These 7 nitrogen-doped crystals are listed with their maximum atomic spin moment, gap between filled and empty levels and substitution energy, which we calculated with PBEsol in Quantum ESPRESSO.

```
crystal    crystal structure                     defect  max. spin moment of an atom (μB)  gap between filled and empty levels (eV)  substitution energy (eV)
WMoO6                 P4/nmm  N-doped, cell of 32 atoms                              0.43                                      0.00                     4.814
LaSc2RuO6                 R3  N-doped, cell of 40 atoms                              0.83                                      0.00                     3.209
ZnHgO2                  P3m1  N-doped, cell of 36 atoms                              0.16                                      0.00                     3.745
LaTa3O9                 C2/m  N-doped, cell of 26 atoms                              0.50                                      0.12                     5.380
VZn2AsO7                  Cm  N-doped, cell of 33 atoms                              0.51                                      0.40                     4.698
La3YO6                  P3m1  N-doped, cell of 30 atoms                              0.58                                      0.45                     5.481
Si2SnO6                   C2  N-doped, cell of 36 atoms                              0.49                                      0.58                     5.095
```

In this table, gap between filled and empty levels and maximum atomic spin moment show no clear relation. Each defect is neutral, and the energies count atoms as exchanged with the pure elements.